All entries in the table come from PBE calculations in GPAW and give the work function and density of states near the Fermi level of 8 films with (100) faces that contain arsenic.

| crystal | crystal structure | film | work function (eV) | DOS within 0.2 eV of the Fermi level (states/eV per atom) |
|---|---|---|---|---|
| Mo2AsP(100) | Pmn2_1 | 6.6 Å | 4.394 | 0.8 |
| SrNi2As2(100) | I4/mmm | 4.2 Å | 4.574 | 0.7 |
| BaCoNiAs2(100) | I-4m2 | 8.1 Å | 3.548 | 0.7 |
| Ta5Ge2As3(100) | – | 9 Å, Ge at the surface | 4.626 | 0.7 |
| Rh3Ge2As(100) | – | 9 Å, As at the surface | 4.753 | 0.6 |
| Ta5As3P2(100) | – | 9 Å, P at the surface | 4.675 | 0.6 |
| CoAuAs2S2(100) | P2_1 | 17.6 Å | 4.888 | 0.5 |
| Ni2Sb3As(100) | – | 10 Å, As at the surface | 4.715 | 0.3 |

Values of density of states near the Fermi level range from 0.3 states/eV per atom for Ni2Sb3As(100) to 0.8 states/eV per atom for Mo2AsP(100). In most cases, the higher the density of states near the Fermi level, the smaller the work function. Compared with BaCoNiAs2(100), Mo2AsP(100) has a higher density of states near the Fermi level (0.8 states/eV per atom versus 0.7 states/eV per atom) and yet a larger work function (4.394 eV versus 3.548 eV).